A table of distance to the site's neighbours and density of states near the Fermi level for point defects in crystals that contain germanium

The table below lists the distance to the site's neighbours and density of states near the Fermi level of 15 point defects in crystals that contain germanium, calculated with r2SCAN in the unnamed code.

| crystal | crystal structure | defect | mean distance to neighbours (Å) | DOS within 0.4 eV of the Fermi level (states/eV per atom) |
|---|---|---|---|---|
| Si4GeC3 | Amm2 | As-doped, cell of 32 atoms | 2.2630 | 0.097 |
| Ge7Sn | Amm2 | Al-doped, cell of 32 atoms | 2.4486 | 0.105 |
| Si2GeSnC2 | P3m1 | 16.7% Bi | 2.3832 | 0.107 |
| Ge2Sn2C | Cm | 25% In | 2.2515 | 0.116 |
| W4Si5Ge3 | Amm2 | Sn-doped, cell of 24 atoms | 2.7500 | 0.153 |
| GeSn3C2 | P3m1 | 25% N | 2.2439 | 0.202 |
| Pd5GeSn | P4/mmm | Mg-doped, cell of 28 atoms | 2.8249 | 0.228 |
| Ni7PdSi4Ge4 | Pm | 12.5% Pb | 2.6608 | 0.305 |
| TiSiGe | Fdd2 | 12.5% Zr | 2.8001 | 0.333 |
| GaIn3GeTe5 | Imm2 | Bi-doped, cell of 30 atoms | 3.0230 | 0.369 |
| Hf2Ge | I4/mcm | As-doped, cell of 24 atoms | 2.7920 | 0.373 |
| Mo3Ge | Pm-3n | 8.33% W | 2.8664 | 0.471 |
| Hf4Co7Ge6 | Im-3m | 7.14% Ni | 2.5001 | 0.512 |
| Ti3WSi2Ge2 | Pm | As-doped, cell of 32 atoms | 2.8488 | 0.548 |
| Ti4Si3Ge | Fmmm | 16.7% As | 2.8685 | 0.550 |

Compare the density of states near the Fermi level and distance to the site's neighbours columns: a higher density of states near the Fermi level tends to go with a larger distance to the site's neighbours. An exception is Hf4Co7Ge6 with 7.14% Ni: its density of states near the Fermi level is higher than that of Mg-doped Pd5GeSn (0.512 states/eV per atom against 0.228 states/eV per atom), yet its distance to the site's neighbours is smaller (2.5001 Å against 2.8249 Å). Among these crystals, As-doped Si4GeC3 has the lowest density of states near the Fermi level (0.097 states/eV per atom) and Ti4Si3Ge with 16.7% As the highest (0.550 states/eV per atom).